**Computed band gap, effective hole mass and effective electron mass across crystals that contain tellurium**

The table lists the band gap, effective hole mass and effective electron mass of 18 crystals that contain tellurium, calculated with WC in FLEUR MaX-R8.1. All calculations use structures previously relaxed with PBEsol. Unlike the other columns, the mean atomic mass follows directly from the formula.

| crystal | band gap (eV) | hole mass (mₑ) | electron mass (mₑ) | mean atomic mass (u) |
|---|---|---|---|---|
| SrPb3Te4 (Pm-3m) | 0.787 | 0.12 | 0.13 | 152.45 |
| NbAu3Te3Se (R3m) | 0.804 | 0.27 | 0.51 | 143.20 |
| BaTe (rock salt) | 1.462 | 0.37 | 0.35 | 132.47 |
| Sr3PbTe4 (Pm-3m) | 1.308 | 0.38 | 0.14 | 122.56 |
| MgCd2HgTe4 (I-4) | 0.648 | 0.15 | 0.06 | 120.01 |
| Cd2TeSe (P-4m2) | 0.394 | 0.11 | 0.04 | 107.85 |
| ZnCd2Te2Se (I-4m2) | 0.524 | 0.13 | 0.05 | 104.06 |
| BaAgTeF (P4/nmm) | 1.558 | 0.45 | 0.25 | 97.95 |
| NaLiHgTe2 (P-4m2) | 0.320 | 0.17 | 0.06 | 97.14 |
| ZnCdTeSe (Pmm2) | 0.492 | 0.14 | 0.06 | 96.09 |
| NbCu3Te3Se (R3m) | 0.826 | 0.36 | 0.96 | 93.16 |
| LiYTe2 (R-3m) | 0.744 | 0.45 | 0.36 | 87.76 |
| BaCuTeF (P4/nmm) | 0.844 | 0.47 | 0.33 | 86.87 |
| TiPbTeO2 (P4mm) | 0.311 | 0.48 | 0.58 | 82.93 |
| MgTe (zinc blende) | 2.331 | 0.40 | 0.17 | 75.95 |
| MgTe (wurtzite) | 2.377 | 0.44 | 0.17 | 75.95 |
| BeTe (zinc blende) | 1.834 | 0.28 | 0.34 | 68.31 |
| Sr2PdTeO6 (I4/m) | 0.943 | 1.26 | 1.48 | 50.53 |

- Of all entries, Sr2PdTeO6 reaches the largest effective hole mass (1.26 mₑ) and Cd2TeSe the smallest (0.11 mₑ).
- The effective hole mass and the effective electron mass mostly rise together across the table.
- BaCuTeF and NbCu3Te3Se run against this tendency: BaCuTeF has the larger effective hole mass (0.47 mₑ against 0.36 mₑ), yet its effective electron mass is smaller, 0.33 mₑ against 0.96 mₑ.
- For the rest of the table the mean effective hole mass is 0.42 mₑ, compared with 0.13 mₑ for the 4 crystals that contain cadmium.